# Density of states near the Fermi level and Fermi velocity of crystals of space group I4/mmm

For 13 crystals of space group I4/mmm we computed the density of states near the Fermi level and Fermi velocity with LDA in FLEUR MaX-R8.1, and the results are collected in the table. We did not relax the structures with the same method. They had been relaxed with PBE+D3(BJ) before these calculations.

```
crystal	DOS within 0.2 eV of the Fermi level (states/eV per atom)	mean Fermi velocity (×10⁵ m/s)
TaAs2	0.442	9.0
WAs2	0.624	5.6
PdBi2	0.399	9.0
BiI2	0.584	5.3
In2Cu	0.355	12.2
MoAs2	0.688	5.4
WP2	0.539	6.9
PtBi2	0.441	7.7
CuSn2	0.385	10.0
MoN	0.470	4.7
Al2Cu	0.346	11.4
CuBi2	0.548	8.5
LaI2	0.416	4.2
```

The highest density of states near the Fermi level belongs to MoAs2 (0.688 states/eV per atom), the lowest density of states near the Fermi level to Al2Cu (0.346 states/eV per atom). A lower density of states near the Fermi level is usually found in the crystals with a higher Fermi velocity, although not in every case.

The tendency does not hold for CuBi2 and LaI2. The Fermi velocity of CuBi2 is higher, 8.5 ×10⁵ m/s compared with 4.2 ×10⁵ m/s, but its density of states near the Fermi level, 0.548 states/eV per atom, is higher than that of LaI2, 0.416 states/eV per atom. Likewise, WAs2 has a higher Fermi velocity than MoN (5.6 ×10⁵ m/s and 4.7 ×10⁵ m/s), whereas its density of states near the Fermi level, 0.624 states/eV per atom, is higher than the 0.470 states/eV per atom of MoN. Of the crystals in the table, 3 contain arsenic. Their mean density of states near the Fermi level is 0.585 states/eV per atom, while the others have a mean of 0.448 states/eV per atom.